### Crystals of the CsCl type: lattice parameter a and density

Calculations with LDA in ABINIT give the lattice parameter a and density of the 8 crystals of the CsCl type listed here. The mean atomic mass requires no calculation beyond the formula, so it is not a computed result.

| crystal | mean atomic mass (u) | a (Å) | density (g/cm³) |
|---|---|---|---|
| TaN | 97 | 2.698 | 16.5 |
| ZnAu | 131 | 3.094 | 14.7 |
| MgTl | 114 | 3.575 | 8.3 |
| LaAg | 123 | 3.713 | 8.0 |
| InTe | 121 | 3.792 | 7.4 |
| VAs | 63 | 3.106 | 7.0 |
| FeO | 36 | 2.590 | 6.9 |
| KCl | 37 | 3.636 | 2.6 |

Of the crystals in the table, TaN has the highest density at 16.5 g/cm³, and KCl has the lowest, at 2.6 g/cm³. As a rule, the crystals with the higher mean atomic mass are also those whose density is higher. LaAg and TaN go against this tendency. The mean atomic mass of LaAg is higher (123 u against 97 u), while its density is lower: 8.0 g/cm³ against 16.5 g/cm³. Each atom of LaAg occupies 25.6 Å³ on average, while in TaN the figure is 9.8 Å³. Because density is the mean atomic mass divided by the volume per atom, this makes LaAg the less dense of the two, even though its atoms are heavier.